## Density of states near the Fermi level and substitution energy of point defects in crystals that contain nitrogen

Here we look at 17 point defects in crystals that contain nitrogen. Their density of states near the Fermi level and substitution energy were calculated in VASP 6.6.1 with PBEsol, and the table below shows the results.

| crystal | crystal structure | defect | DOS within 0.4 eV of the Fermi level (states/eV per atom) | substitution energy (eV) |
|---|---|---|---|---|
| TaNb3N4 | Cm | P-doped, cell of 24 atoms | 0.17 | 2.808 |
| Ti4BS2N | P-3m1 | As-doped, cell of 32 atoms | 0.36 | 3.453 |
| ZrTaNb2N4 | P3m1 | Ti-doped, cell of 32 atoms | 0.27 | −1.094 |
| ZrN | NiAs type | C-doped, cell of 36 atoms | 0.34 | 2.059 |
| TiN | rock salt | Mo-doped, cell of 32 atoms | 0.41 | 3.004 |
| In2AsN | R3m | Hg-doped, cell of 28 atoms | 0.18 | 1.085 |
| Ba3LiN | P6_3/mmc | In-doped, cell of 30 atoms | 0.79 | −0.925 |
| ZrTiNbN3 | I4mm | V-doped, cell of 30 atoms | 0.42 | 1.647 |
| ZrHfTiN3 | Imm2 | C-doped, cell of 30 atoms | 0.37 | 1.782 |
| WMoN2 | P6_3/mmc | O-doped, cell of 32 atoms | 0.40 | −0.014 |
| NbW2CN2 | P-6m2 | O-doped, cell of 24 atoms | 0.35 | 0.064 |
| Ti2CrCN2 | P-3m1 | B-doped, cell of 24 atoms | 0.36 | 1.002 |
| Zr2HfCN2 | P3m1 | Pb-doped, cell of 24 atoms | 0.23 | 6.727 |
| HfWN2 | P-6m2 | Cr-doped, cell of 36 atoms | 0.24 | 0.347 |
| TiMo3N4 | P-6m2 | Mn-doped, cell of 32 atoms | 0.45 | 0.818 |
| WN | wurtzite | P-doped, cell of 36 atoms | 0.54 | 0.101 |
| TaNb2CN2 | P3m1 | Bi-doped, cell of 24 atoms | 0.40 | 6.828 |

Of all the crystals here, In-doped Ba3LiN has the highest density of states near the Fermi level (0.79 states/eV per atom), while P-doped TaNb3N4 has the lowest (0.17 states/eV per atom). A plot of the substitution energy against the density of states near the Fermi level would show the points scattered without a clear trend. All defects here are neutral, and their energies refer to atoms exchanged with the pure elements.